Below are calculated values of the density of states near the Fermi level and defect formation energy for 10 point defects in crystals that contain selenium. The method is rev-vdW-DF2, and the program is VASP.

| crystal | crystal structure | defect | DOS within 0.4 eV of the Fermi level (states/eV per atom) | defect formation energy (eV) |
|---|---|---|---|---|
| PtSeS | P3m1 | Pt-on-Se antisite (site 2 of 3), cell of 36 atoms | 0.19 | 0.907 |
| TaMoSe4 | P-6m2 | H interstitial, cell of 25 atoms | 0.27 | −0.709 |
| ZrHfTe2Se2 | P-3m1 | Zr-on-Hf antisite, cell of 24 atoms | 0.27 | −0.214 |
| TaPtSe4 | P-3m1 | Pt interstitial, cell of 25 atoms | 0.41 | 0.894 |
| NbWTe2Se2 | P3m1 | Se-on-Te antisite (next to 3 W), cell of 24 atoms | 0.46 | −0.674 |
| NbWSeS3 | P3m1 | W-on-Se antisite, cell of 24 atoms | 0.47 | 4.552 |
| TaWSe4 | P-6m2 | W-on-Se antisite (next to 3 W), cell of 24 atoms | 0.52 | 5.038 |
| NbMoSe2S2 | P-6m2 | Se vacancy, cell of 23 atoms | 0.52 | 3.013 |
| TiMo3Te6Se2 | P3m1 | Mo vacancy (site 3 of 3), cell of 35 atoms | 0.52 | 3.321 |
| NbWMo2Se8 | Pmm2 | Mo vacancy (site 2 of 2), cell of 23 atoms | 0.64 | 5.085 |

Crystals with a higher defect formation energy mostly have a higher density of states near the Fermi level as well. There are exceptions. The Pt-on-Se antisite in PtSeS and the Se-on-Te antisite in NbWTe2Se2 go against this tendency. The defect formation energy of the Pt-on-Se antisite in PtSeS is higher, 0.907 eV against −0.674 eV. Yet its density of states near the Fermi level is lower, 0.19 states/eV per atom against 0.46 states/eV per atom. The density of states near the Fermi level ranges from 0.19 states/eV per atom for the Pt-on-Se antisite in PtSeS to 0.64 states/eV per atom for the Mo vacancy in NbWMo2Se8. For the Pt-on-Se antisite in PtSeS and the Pt interstitial in TaPtSe4, the defect formation energy is nearly the same, 0.907 eV against 0.894 eV. The density of states near the Fermi level differs clearly, 0.19 states/eV per atom against 0.41 states/eV per atom.

The defect energies assume exchange of atoms with the pure elements. The defects are neutral.